The values of effective hole masses shown here for 13 crystals that contain carbon were obtained from calculations with PBEsol, run in VASP. All crystals were first relaxed with PBE, and the calculations were then performed on the relaxed structures. The mean atomic mass is not a result of the calculations, but follows directly from the chemical formula.

| crystal | structure | mean atomic mass (u) | hole mass (mₑ) |
|---|---|---|---|
| TiSiC2 | P6_3mc | 25 | 0.563 |
| SnC | P6_3mc | 65 | 0.181 |
| ZrSnC2 | P3m1 | 58 | 0.367 |
| Si7SnC8 | Pm | 26 | 0.656 |
| Si2SnC3 | Cm | 35 | 0.440 |
| Si4SnC5 | P3m1 | 29 | 0.591 |
| Al2CS | R3m | 25 | 0.473 |
| SiC | P3m1 | 20 | 0.559 |
| SiSnC2 | P6_3mc | 43 | 0.466 |
| GeSnC2 | P6_3mc | 54 | 0.313 |
| Si4GeC5 | P3m1 | 25 | 0.549 |
| GeC2O6 | C2 | 21 | 2.012 |
| HfSi5C6 | P3m1 | 33 | 0.764 |

There is a general tendency for a larger effective hole mass to go with a lower mean atomic mass. A departure from this pattern is seen for HfSi5C6 and Al2CS. Their effective hole masses are 0.764 mₑ and 0.473 mₑ, so HfSi5C6 has the larger effective hole mass, but the mean atomic masses are 33 u and 25 u, so the mean atomic mass of HfSi5C6 is higher.